## Ionisation energy and minimum direct gap of films with (11-20) faces

This table contains 14 films with (11-20) faces. Their ionisation energy and minimum direct gap were computed with LDA in GPAW.

<table>
<tr><th>crystal</th><th>crystal structure</th><th>film</th><th>ionisation energy (eV)</th><th>minimum direct gap (eV)</th></tr>
<tr><td>CdHgTeS(11-20)</td><td>P3m1</td><td>8.7 Å</td><td>5.633</td><td>1.06</td></tr>
<tr><td>B2SbAs(11-20)</td><td>R3m</td><td>3.5 Å</td><td>5.344</td><td>1.40</td></tr>
<tr><td>AlGaBiAs(11-20)</td><td>R3m</td><td>12.6 Å</td><td>4.631</td><td>0.30</td></tr>
<tr><td>K2ICl(11-20)</td><td>R-3m</td><td>11.4 Å</td><td>5.529</td><td>3.62</td></tr>
<tr><td>MgZnO2(11-20)</td><td>R-3m</td><td>8.9 Å</td><td>5.087</td><td>1.21</td></tr>
<tr><td>InBAs2(11-20)</td><td>R3m</td><td>5.7 Å</td><td>4.491</td><td>0.57</td></tr>
<tr><td>Al2AsP(11-20)</td><td>P3m1</td><td>3.9 Å</td><td>6.014</td><td>2.19</td></tr>
<tr><td>GaInSbAs(11-20)</td><td>P3m1</td><td>4.3 Å</td><td>5.402</td><td>1.34</td></tr>
<tr><td>Pb2TeSe(11-20)</td><td>R-3m</td><td>4.4 Å</td><td>4.916</td><td>1.22</td></tr>
<tr><td>NaYF4(11-20)</td><td>R-3m</td><td>3.8 Å</td><td>8.318</td><td>6.54</td></tr>
<tr><td>Al2InSb3(11-20)</td><td>P3m1</td><td>8.8 Å</td><td>4.978</td><td>1.10</td></tr>
<tr><td>Ga2GeTe(11-20)</td><td>R3m</td><td>8.3 Å</td><td>4.849</td><td>0.74</td></tr>
<tr><td>GaP(11-20)</td><td>wurtzite</td><td>9.6 Å</td><td>5.658</td><td>1.79</td></tr>
<tr><td>K2BrCl(11-20)</td><td>R-3m</td><td>6.6 Å</td><td>5.726</td><td>3.86</td></tr>
</table>

Crystals with a larger minimum direct gap tend to have a higher ionisation energy as well. One departure is seen for B2SbAs(11-20), whose minimum direct gap of 1.40 eV is larger than the 1.06 eV of CdHgTeS(11-20), while its ionisation energy of 5.344 eV is lower than the 5.633 eV of CdHgTeS(11-20). Values of minimum direct gap extend from 0.30 eV, calculated for AlGaBiAs(11-20), up to 6.54 eV, calculated for NaYF4(11-20).